The following table gives the distance to the site's neighbours, maximum gap near the Fermi level and change in volume per atom of 10 point defects in crystals that contain molybdenum, as calculated with GFN1-xTB in tblite.

| crystal | crystal structure | defect | mean distance to neighbours (Å) | max. gap near the Fermi level (eV) | change in volume (%) |
|---|---|---|---|---|---|
| Mo4Se5S3 | Pm | 20% As | 2.6182 | 0.31 | −6.39 |
| WMo3Se4S4 | Cm | 16.7% V | 2.4185 | 0.39 | −2.80 |
| Mo2SeS3 | P3m1 | As-doped, cell of 24 atoms | 2.6042 | 0.86 | −2.53 |
| W2Mo2Se5S3 | P3m1 | Cr-doped, cell of 36 atoms | 2.3936 | 0.39 | −1.93 |
| WMoSe3S | Pmn2_1 | 8.33% P | 2.5025 | 0.65 | −1.93 |
| MoSe2 | P6_3/mmc | 12.5% Nb, +3% biaxial strain in the (0001) plane | 2.5466 | 0.81 | −1.83 |
| WMoS4 | P-6m2 | 6.25% P | 2.4998 | 1.06 | −1.19 |
| MoS2 | P6_3/mmc | Nb-doped, +1.5% biaxial strain in the (0001) plane, cell of 24 atoms | 2.4151 | 1.20 | −0.99 |
| MoSeS | P-3m1 | Re-doped, −3% biaxial strain in the (0001) plane, cell of 24 atoms | 2.5147 | 0.48 | −0.93 |
| W3MoS8 | Pmm2 | Nb-doped, cell of 24 atoms | 2.4280 | 1.25 | −0.63 |

- Of the crystals in the table, Nb-doped W3MoS8 had the largest change in volume per atom, at −0.63 %, and Mo4Se5S3 with 20% As the smallest, at −6.39 %.
- The maximum gap near the Fermi level and the change in volume per atom tended to rise together: where the maximum gap near the Fermi level was larger, the change in volume per atom was usually larger as well.
- An exception to this tendency was As-doped Mo2SeS3: its maximum gap near the Fermi level was larger than that of Re-doped MoSeS (0.86 eV against 0.48 eV), yet its change in volume per atom was smaller (−2.53 % against −0.93 %).
- For the rest of the table the mean change in volume per atom was −0.94 %, whereas for the 7 crystals that contain selenium it was −2.62 %.